For each of 11 films that contain phosphorus, the mean nearest-neighbour distance and work function were calculated with r2SCAN in the unnamed code and entered in the table below.

```
crystal             crystal structure                    film  mean nearest-neighbour distance (Å)  work function (eV)
CuPSe(001)                       Pnma                   5.4 Å                                2.177               4.933
RhP2(100)                      P2_1/c                   5.3 Å                                2.211               5.106
RuP3(001)                         P-1                  18.1 Å                                2.221               5.228
YP5(001)                       P2_1/m                  10.3 Å                                2.286               3.959
Mg3Cu20Hg2P10(001)                  –  9 Å, Hg at the surface                                2.297               4.745
MgCu4P2(001)                        –  9 Å, Mg at the surface                                2.308               4.896
ThNi2P2(100)                   P4/nmm                   6.1 Å                                2.379               4.001
TaNbAsP(100)                     Imm2                   5.1 Å                                2.484               4.706
Nb2As3P(010)                       Cm                   5.0 Å                                2.493               4.381
HfP(11-20)                   P6_3/mmc                   9.1 Å                                2.513               3.922
In4Sb2AsP(11-20)                    –  8 Å, As at the surface                                2.752               4.643
```

The mean nearest-neighbour distance and the work function broadly run against each other: crystals whose mean nearest-neighbour distance is larger mostly have a smaller work function. The tendency fails for TaNbAsP(100) relative to YP5(001): the mean nearest-neighbour distance is larger for TaNbAsP(100) (2.484 Å, as against 2.286 Å), whereas the work function is larger (4.706 eV, as against 3.959 eV). Another exception is found for RuP3(001) and CuPSe(001). The mean nearest-neighbour distance of RuP3(001) (2.221 Å) is larger than that of CuPSe(001) (2.177 Å), whereas the work function of RuP3(001), at 5.228 eV, is larger than the 4.933 eV obtained for CuPSe(001). YP5(001) and MgCu4P2(001) have almost the same mean nearest-neighbour distance (2.286 Å and 2.308 Å) but a clearly different work function (3.959 eV and 4.896 eV).